The net spin moment per atom outside the frozen 4f shells and volume per atom shown below were not measured but calculated, with PBE in VASP 6.6.1, for 8 crystals that contain manganese. We should keep in mind that the mean atomic mass is fixed by the formula and is therefore not a calculated result.

```
crystal             net moment per atom, without frozen 4f (μB)  mean atomic mass (u)  volume per atom (Å³)
Er3Mn3Sb4 (Fdd2)                                          0.000                 115.4                 23.21
Pr2MnGe2 (P4/mbm)                                         0.816                  96.4                 23.88
Tm2Mn2SiGe3 (Immm)                                        0.557                  86.7                 18.06
HoMn2SbC (Cmcm)                                           0.000                  81.7                 16.20
Dy3Mn6Al2 (I-42m)                                         0.000                  79.2                 17.78
SmMn4Co8 (I4/mmm)                                         1.131                  64.7                 12.31
TbMn11Cr (Imm2)                                           0.185                  62.7                 12.36
HoMnB4 (Pbam)                                             0.149                  43.9                  9.48
```

Sorting the table by net spin moment per atom outside the frozen 4f shells leaves the values of mean atomic mass in no recognisable order, so the two appear unrelated in this set.